Crystals of space group I4/mmm: density and volume per atom

Calculations with PBE in VASP gave the density and volume per atom of the 11 crystals of space group I4/mmm listed here. The mean atomic mass was not a calculated result. It followed directly from the chemical formula.

```
crystal	density (g/cm³)	mean atomic mass (u)	volume per atom (Å³)
CaAg2P2	5.44	64	19.386
Cu5Br4Cl	5.79	67	19.279
EuRh2As2	8.80	102	19.150
ScRe5Sn2C2	13.83	124	14.855
RuPb2O4	9.61	83	14.302
AlCu2Pt2	13.14	109	13.753
AlCu2Ru2	9.04	71	13.085
Ni9Sn2Sb	9.43	74	13.019
MnNi2Pd	9.08	70	12.739
Ti4CN2	4.94	33	11.108
ZrV2N3	6.41	39	10.150
```

The table showed a tendency for crystals of higher mean atomic mass to have a higher density. Compared with Ni9Sn2Sb, EuRh2As2 had a higher mean atomic mass, 102 u against 74 u, but a lower density, 8.80 g/cm³ against 9.43 g/cm³, contrary to the tendency.

The lower density of EuRh2As2 compared with Ni9Sn2Sb came from the larger volume per atom of EuRh2As2, 19.150 Å³ against 13.019 Å³. This outweighed its heavier atoms. The highest density was calculated for ScRe5Sn2C2, at 13.83 g/cm³, and the lowest density for Ti4CN2, at 4.94 g/cm³.